This file holds densities of states near the Fermi level for 11 crystals that contain copper. The values come from LDA calculations run in SIESTA 5.4.2. The crystal structures were relaxed with PBE before these calculations. The column for mean atomic mass is taken from the formula. No calculation was needed for it. Some of these crystals exist only on paper. The calculations do not show which ones can be made.

```
crystal,structure,DOS within 0.2 eV of the Fermi level (states/eV per atom),mean atomic mass (u)
ZnCu3O4,Pm-3m,0.553,40
Al2CoCu,P4/mmm,0.528,44
Zn2CuSnO4,C2/m,0.205,47
TiNbAl3Cu3,P-4m2,0.965,52
NiCu2,C2/m,0.723,62
TiNbCu2,Pmm2,0.743,67
Al3Cu3WMo,Pmm2,0.519,69
Cu6GeSn,Pmm2,0.267,72
NiCuIrRu,Pmm2,1.003,104
CuHgTeS,R3m,0.610,106
CuAuSn2,Imm2,0.338,124
```

The highest density of states near the Fermi level belongs to NiCuIrRu (1.003 states/eV per atom). The lowest density of states near the Fermi level belongs to Zn2CuSnO4 (0.205 states/eV per atom). Knowing the density of states near the Fermi level of a crystal here does not help predict its mean atomic mass. Mean density of states near the Fermi level: 0.270 states/eV per atom for the 3 crystals that contain tin, 0.706 states/eV per atom for the others.